All values of minimum optical phonon frequency, minimum direct gap, static permittivity and electronic permittivity in this table come from r2SCAN+D4 calculations performed with the unnamed code on 13 crystals that contain selenium.

| crystal | structure | min. optical phonon at Γ (cm⁻¹) | minimum direct gap (eV) | static relative permittivity | electronic relative permittivity |
|---|---|---|---|---|---|
| MgSe | R3m | 37.12 | 3.4 | 7 | 4.24 |
| MgSe | P6_3mc | 20.26 | 3.4 | 7 | 4.24 |
| LiAlSe2 | I-42d | 81.31 | 3.5 | 7 | 4.59 |
| Mg3Zn2CdSe3S3 | P31m | 64.64 | 2.4 | 8 | 4.93 |
| LiGaSe2 | I-42d | 75.42 | 2.8 | 8 | 5.35 |
| LiInSe2 | I-42d | 64.20 | 2.1 | 8 | 5.36 |
| MgAlGaSe4 | I-4 | 83.68 | 3.0 | 8 | 5.40 |
| Zn4SeS3 | P3m1 | 30.82 | 2.2 | 9 | 5.64 |
| Zn4SeS3 | P-43m | 83.56 | 2.4 | 9 | 5.67 |
| Cd4SeS3 | P-43m | 47.67 | 1.4 | 9 | 5.75 |
| AlSe | Pnnm | 56.55 | 1.9 | 9 | 6.06 |
| GaSe | Pnnm | 51.87 | 2.1 | 11 | 7.56 |
| InSe | Pnnm | 36.64 | 1.6 | 17 | 10.27 |

Across the table, the minimum direct gap ranges from 1.4 eV for Cd4SeS3 to 3.5 eV for LiAlSe2. Crystals with a higher static permittivity tend to have a smaller minimum direct gap. This does not hold for Zn4SeS3 (P-43m) compared with LiInSe2. With a higher static permittivity, 9 versus 8, Zn4SeS3 (P-43m) nonetheless has a larger minimum direct gap, 2.4 eV versus 2.1 eV. A mean minimum direct gap of 3.0 eV is found for the 4 entries that contain magnesium, while the remaining entries give 2.2 eV.